Point defects in crystals that contain aluminium: maximum atomic spin moment and gap between filled and empty levels

The table lists 6 point defects in crystals that contain aluminium with their maximum atomic spin moment and gap between filled and empty levels. All values were calculated with PBE0@PBE in GPAW. We did not relax the structures again. They had been relaxed with PBEsol before.

| crystal | crystal structure | defect | max. spin moment of an atom (μB) | gap between filled and empty levels (eV) |
|---|---|---|---|---|
| Al2TeSe | – | Bi-doped, sheet, cell of 36 atoms | 0.173 | 1.403 |
| AlGaO3 | Cm | 8.33% N | 0.293 | 3.542 |
| GaAl3N4 | P-42m | Al vacancy (site 1 of 2), −3% biaxial strain in the (001) plane, cell of 31 atoms | 0.224 | 1.579 |
| YAl2InN4 | P-42m | 25% C | 0.228 | 2.204 |
| InAlN2 | P3m1 | N interstitial, cell of 37 atoms | 0.154 | 2.346 |
| GaAlN2 | Cm | Ga vacancy (site 1 of 3), cell of 35 atoms | 0.228 | 1.206 |

Of all crystals here, AlGaO3 with 8.33% N has the largest gap between filled and empty levels. Its value is 3.542 eV. The smallest gap between filled and empty levels belongs to the Ga vacancy in GaAlN2, with 1.206 eV. For these crystals, the maximum atomic spin moment and the gap between filled and empty levels do not seem to be related.